Below are the minimum optical phonon frequency, Drude plasma energy and product of resistivity and mean free path of 8 crystals that contain antimony. None of these numbers comes from experiment. They were all calculated in the unnamed code at the PBEsol level.

```
crystal,structure,min. optical phonon at Γ (cm⁻¹),Drude plasma energy (eV),resistivity × mean free path (×10⁻¹⁶ Ω m²)
AgSb,WC type,54.5,8.390,8.83
GaInSb2,C222,25.0,7.638,10.68
GaAlSb2,C222,17.9,7.625,10.61
CuSnSb,Pmn2_1,52.8,6.039,12.51
In2Au2SnSb,P-4m2,42.0,6.011,13.22
AlInSbN,R3m,65.0,3.096,33.02
Ga2SbAsN2,P3m1,70.6,2.994,35.82
TaSiSb,P4/nmm,88.4,2.593,36.40
```

The minimum optical phonon frequency and the product of resistivity and mean free path tend to rise together in this table. A crystal with a higher minimum optical phonon frequency will most often have a larger product of resistivity and mean free path. A few may break the pattern. The trend does not hold for every pair. Compare AgSb with GaInSb2. The minimum optical phonon frequency of AgSb is 54.5 cm⁻¹, that of GaInSb2 is 25.0 cm⁻¹. But the product of resistivity and mean free path of AgSb is smaller, at 8.83 ×10⁻¹⁶ Ω m² against 10.68 ×10⁻¹⁶ Ω m².